## Change in volume per atom and distance to the site's neighbours of point defects in crystals that contain mercury

The 11 point defects in crystals that contain mercury in this table are compared by change in volume per atom and distance to the site's neighbours. The calculations used PBEsol and were run in the unnamed code.

```
crystal      crystal structure                                                               defect  change in volume (%)  mean distance to neighbours (Å)
Zn3HgS4                  P-4m2  Cu-doped, +1.2% biaxial strain in the (001) plane, cell of 32 atoms                  -2.0                             2.28
HgSe               zinc blende                                                             6.25% Al                  -0.6                             2.44
ZnCd5Hg2Se8                 Cm                                           As-doped, cell of 32 atoms                  -0.3                             2.56
GaCuHg2Se4               I-42m                                           Cd-doped, cell of 32 atoms                  -0.1                             2.63
CuAgHgSiSe4                I-4                                           Cd-doped, cell of 32 atoms                  -0.1                             2.67
Cu2HgSnTe4               I-42m                                           Li-doped, cell of 40 atoms                  -1.2                             2.71
Cu2HgSnSe4               I-42m                                           Bi-doped, cell of 40 atoms                   0.8                             2.78
CuAgHgGeTe4                I-4                                           In-doped, cell of 32 atoms                   1.0                             2.78
InHg                      R-3m                   6.25% Si, +2.4% biaxial strain in the (0001) plane                  -1.1                             2.82
Hg5Te2Se2S                  Cm                                           Bi-doped, cell of 30 atoms                   2.2                             2.89
Mg2Hg2TeSe3                R3m                                           Br-doped, cell of 32 atoms                   1.7                             2.91
```

Of the crystals listed, Br-doped Mg2Hg2TeSe3 has the largest distance to the site's neighbours, 2.91 Å, and Cu-doped Zn3HgS4 has the smallest, 2.28 Å. Crystals with a larger change in volume per atom tend to have a larger distance to the site's neighbours. Cd-doped GaCuHg2Se4 and InHg with 6.25% Si run against this tendency. Although the change in volume per atom of Cd-doped GaCuHg2Se4 is larger, -0.1 % as against -1.1 %, its distance to the site's neighbours (2.63 Å) is smaller than that of InHg with 6.25% Si (2.82 Å). In the same way, the distance to the site's neighbours of As-doped ZnCd5Hg2Se8 (2.56 Å) is smaller than that of Li-doped Cu2HgSnTe4 (2.71 Å), even though As-doped ZnCd5Hg2Se8 has the larger change in volume per atom of the two (-0.3 % and -1.2 % respectively).